Crystals of space group R3m that contain carbon: computed lattice parameter a and formation energy

The table below lists the lattice parameter a and formation energy of 8 crystals of space group R3m that contain carbon, calculated with optB88-vdW in CP2K.

| crystal | a (Å) | formation energy (eV/atom) |
|---|---|---|
| WSiC2 | 3.1070 | 0.2164 |
| NbWSiC | 3.1582 | −0.1405 |
| NbVSiC | 3.0678 | −0.3855 |
| HfNbSiC | 3.2489 | −0.5914 |
| TaMoCN | 3.1253 | −0.6459 |
| ZrVCN | 3.1367 | −1.1474 |
| TiVCN | 2.9781 | −1.2316 |
| HfVCN | 3.1095 | −1.2439 |

- When lattice parameter a is compared with formation energy, no clear pattern is found for these crystals.
- The series TiVCN 2.9781 Å, ZrVCN 3.1367 Å, HfVCN 3.1095 Å differs only in one element, taken from successive rows of the same group. No steady trend in lattice parameter a is found along it.
- Of the crystals listed, 4 contain vanadium. Their mean lattice parameter a is 3.0730 Å, against 3.1599 Å for the remainder.